**Computed density and mean nearest-neighbour distance of crystals of three elements**

I ran PBEsol calculations in the unnamed code for 19 crystals of three elements, and the table gives the density and mean nearest-neighbour distance that came out of them. The column for mean atomic mass needs no calculation. It follows from the formula of each crystal.

```
crystal,density (g/cm³),mean nearest-neighbour distance (Å),mean atomic mass (u)
YScO3 (Pnma),5.0,2.106,36
Ti2MoN3 (Immm),6.8,2.089,39
Nb2Si2C3 (I4/mmm),5.9,2.081,40
Cd2As2O7 (C2/m),5.4,1.789,44
Al6Cu5Ag (Pmmm),6.0,2.597,49
Nb4MoN5 (R-3m),8.6,2.175,54
NiAsP (Pca2_1),6.4,2.273,55
Fe2Co3Ni3 (P4mm),9.1,2.454,58
TaNb3S8 (P2/m),5.2,2.419,60
Zr3HfC4 (Pm-3m),8.2,2.327,63
BePbP2 (R3m),5.6,2.299,70
ZrTaC2 (I4_1/amd),10.5,2.248,74
Y3Zn2Pd (P4/mmm),6.5,3.013,84
NbRuGe2 (I-4m2),9.3,2.620,85
Pd6TeSe5 (R32),8.7,2.613,97
TaWC2 (P4/mmm),15.3,2.195,97
In2TeS (Fmmm),5.8,2.810,97
Y2ZnPt (P4/mmm),8.6,3.002,110
BaMn2Pb2 (I4/mmm),8.4,2.920,132
```

On the whole, the mean atomic mass is higher where the mean nearest-neighbour distance is larger, though not in every case. The tendency does not hold for Al6Cu5Ag and TaWC2. The mean nearest-neighbour distance of Al6Cu5Ag is 2.597 Å and that of TaWC2 is 2.195 Å, but the mean atomic mass of Al6Cu5Ag, 49 u, is lower than the 97 u of TaWC2. Another case I want to point out involves Fe2Co3Ni3 and ZrTaC2. I obtain a mean nearest-neighbour distance of 2.454 Å for Fe2Co3Ni3 and 2.248 Å for ZrTaC2, so Fe2Co3Ni3 has the larger mean nearest-neighbour distance. The mean atomic mass of Fe2Co3Ni3, however, is lower, with 58 u for Fe2Co3Ni3 against 74 u for ZrTaC2. The largest mean nearest-neighbour distance in the table belongs to Y3Zn2Pd, at 3.013 Å, and the smallest to Cd2As2O7, at 1.789 Å. I find almost the same mean nearest-neighbour distance for Nb4MoN5 and TaWC2, 2.175 Å against 2.195 Å, while the mean atomic mass differs clearly: 54 u against 97 u.